Volume per atom and static permittivity of crystals of space group P-4m2

For 6 crystals of space group P-4m2, the volume per atom and static permittivity were calculated with PBEsol. The calculations were done in VASP. The table shows the results.

```
crystal     volume per atom (Å³)  static relative permittivity
Ga4AsP3                    20.70                          13.4
Na2MgS2                    24.56                           6.8
ZnBeSe2                    19.56                           9.1
KNaZrN2                    19.39                          24.5
KYMgN2                     21.24                          13.1
Ba2CdSe2F2                 24.23                          12.2
```

The largest volume per atom in the table belongs to Na2MgS2 (24.56 Å³). The smallest volume per atom belongs to KNaZrN2 (19.39 Å³). When the volume per atom is larger, the static permittivity is usually lower. The trend does not hold for KYMgN2 and ZnBeSe2. KYMgN2 has a volume per atom of 21.24 Å³, while ZnBeSe2 has 19.56 Å³. However, KYMgN2 has a static permittivity of 13.1, which is higher than the 9.1 of ZnBeSe2.